**A look at distance to the site's neighbours and maximum gap near the Fermi level in tin-doped crystals that contain nitrogen**

What follows are the calculated distance to the site's neighbours and maximum gap near the Fermi level of 7 tin-doped crystals that contain nitrogen. The method was PBE, and the program was the unnamed code.

| crystal | crystal structure | defect | mean distance to neighbours (Å) | max. gap near the Fermi level (eV) |
|---|---|---|---|---|
| YSc3Al2N6 | C2 | Sn-doped, cell of 36 atoms | 2.259 | 0.88 |
| YScInN3 | Imm2 | Sn-doped, cell of 54 atoms | 2.328 | 1.21 |
| Sc4In3N7 | C2/m | Sn-doped, cell of 28 atoms | 2.256 | 1.39 |
| GaAlN2 | P3m1 | Sn-doped, cell of 32 atoms | 2.126 | 1.94 |
| ScAlInN3 | Cc | Sn-doped, cell of 36 atoms | 2.085 | 2.02 |
| YAlGaN3 | Cm | Sn-doped, cell of 36 atoms | 2.082 | 2.34 |
| AlGaB4N6 | Cm | Sn-doped, cell of 72 atoms | 2.024 | 2.68 |

- There is a clear tendency here. The maximum gap near the Fermi level is usually smaller when the distance to the site's neighbours is larger.
- Sn-doped YScInN3 and Sn-doped YSc3Al2N6 go against this tendency. Sn-doped YScInN3 has the larger distance to the site's neighbours, 2.328 Å against 2.259 Å. Yet its maximum gap near the Fermi level is larger, 1.21 eV against 0.88 eV.
- Crystals that contain gallium number 3 here. They have a mean distance to the site's neighbours of 2.077 Å, while the others have one of 2.232 Å.